**Calculated Young's modulus and elastic constant C12 of crystals that contain carbon**

In the table that follows, 20 crystals that contain carbon are listed together with their Young's modulus and elastic constant C12. These values were not measured but calculated, with PET-OMAD-S in UPET.

```json
[
  {"crystal": "Ta2W3C2N3", "structure": "P3m1", "Young's modulus (GPa)": 532.1, "C12 (GPa)": 206.0},
  {"crystal": "HfTi2CN2", "structure": "I4/mmm", "Young's modulus (GPa)": 412.2, "C12 (GPa)": 182.3},
  {"crystal": "Ta2NbC3", "structure": "P-3m1", "Young's modulus (GPa)": 378.2, "C12 (GPa)": 179.8},
  {"crystal": "Hf2CN", "structure": "P4/mmm", "Young's modulus (GPa)": 416.6, "C12 (GPa)": 178.5},
  {"crystal": "TiAlC2", "structure": "R-3m", "Young's modulus (GPa)": 277.5, "C12 (GPa)": 176.5},
  {"crystal": "HfVCN", "structure": "R3m", "Young's modulus (GPa)": 415.2, "C12 (GPa)": 156.8},
  {"crystal": "TaVCN", "structure": "P31m", "Young's modulus (GPa)": 450.0, "C12 (GPa)": 152.6},
  {"crystal": "ZrNb2CN2", "structure": "P3m1", "Young's modulus (GPa)": 338.4, "C12 (GPa)": 151.7},
  {"crystal": "Hf3VC2N2", "structure": "P3m1", "Young's modulus (GPa)": 273.9, "C12 (GPa)": 134.4},
  {"crystal": "Ta6AlSiC4", "structure": "P-6m2", "Young's modulus (GPa)": 298.6, "C12 (GPa)": 127.0},
  {"crystal": "Hf4TaC5", "structure": "R-3m", "Young's modulus (GPa)": 414.8, "C12 (GPa)": 122.3},
  {"crystal": "Zr3Hf3Al6C10", "structure": "P3m1", "Young's modulus (GPa)": 353.9, "C12 (GPa)": 122.1},
  {"crystal": "Nb2Ge3C5", "structure": "R3m", "Young's modulus (GPa)": 206.0, "C12 (GPa)": 101.3},
  {"crystal": "HfTaNb2C2", "structure": "P3m1", "Young's modulus (GPa)": 190.4, "C12 (GPa)": 94.8},
  {"crystal": "TaGeSnC", "structure": "P3m1", "Young's modulus (GPa)": 73.6, "C12 (GPa)": 88.9},
  {"crystal": "SnC", "structure": "wurtzite", "Young's modulus (GPa)": 190.9, "C12 (GPa)": 82.0},
  {"crystal": "GeSn4C3", "structure": "P-43m", "Young's modulus (GPa)": 133.8, "C12 (GPa)": 75.3},
  {"crystal": "Sc3C2I", "structure": "P-3m1", "Young's modulus (GPa)": 175.9, "C12 (GPa)": 45.3},
  {"crystal": "Ge2Pb5C3", "structure": "R3m", "Young's modulus (GPa)": 47.5, "C12 (GPa)": 39.5},
  {"crystal": "GeSiC2", "structure": "P-4m2", "Young's modulus (GPa)": 371.9, "C12 (GPa)": 32.1}
]
```

The values of the elastic constant C12 spanned the range between GeSiC2, with 32.1 GPa, and Ta2W3C2N3, with 206.0 GPa. In most cases, a crystal with a higher Young's modulus than another also had a higher elastic constant C12. An exception was found in Hf4TaC5 and TiAlC2. Although the Young's modulus was higher for Hf4TaC5 (414.8 GPa) than for TiAlC2 (277.5 GPa), the elastic constant C12 of Hf4TaC5 was lower: 122.3 GPa against 176.5 GPa. GeSiC2 and Nb2Ge3C5 also ran against the tendency. GeSiC2 had the higher Young's modulus, 371.9 GPa against 206.0 GPa, but its elastic constant C12 was lower, 32.1 GPa compared with 101.3 GPa. Averaged over the 5 crystals that contain germanium, the elastic constant C12 came to 67.4 GPa, against 140.8 GPa for the remaining crystals.